This table brings together 14 crystals that contain iron and their density and shortest interatomic distance. The numbers come from r2SCAN calculations run in the unnamed code.

| crystal | structure | density (g/cm³) | shortest distance (Å) |
|---|---|---|---|
| FeBr3 | ReO3 type | 3.71 | 2.55 |
| FePt | P4/mmm | 14.97 | 2.68 |
| FeAs | CsCl type | 7.71 | 2.63 |
| FeS2 | Pa-3 | 5.05 | 2.15 |
| BaMg2FeH8 | P-3m1 | 3.37 | 1.56 |
| FeGe | P6/mmm | 7.21 | 2.50 |
| FeNi3 | Cu3Au type | 8.87 | 2.48 |
| FeO | rock salt | 6.15 | 2.13 |
| FeSi | P2_13 | 6.41 | 2.26 |
| Fe2Si | P-3m1 | 7.28 | 2.35 |
| FeS2 | Pnnm | 4.93 | 2.22 |
| FeGe | rock salt | 6.74 | 2.51 |
| FeGe2 | I4/mcm | 7.74 | 2.46 |
| Mg2FeH6 | Fm-3m | 2.85 | 1.54 |

Of all the crystals in the table, FePt has the largest shortest interatomic distance at 2.68 Å, while Mg2FeH6 has the smallest shortest interatomic distance at 1.54 Å. The shortest interatomic distance and the density mostly go up together in this table: a larger shortest interatomic distance usually comes with a higher density. Not every crystal fits, though. FeBr3 has a larger shortest interatomic distance than Fe2Si (2.55 Å against 2.35 Å), yet a lower density (3.71 g/cm³ against 7.28 g/cm³).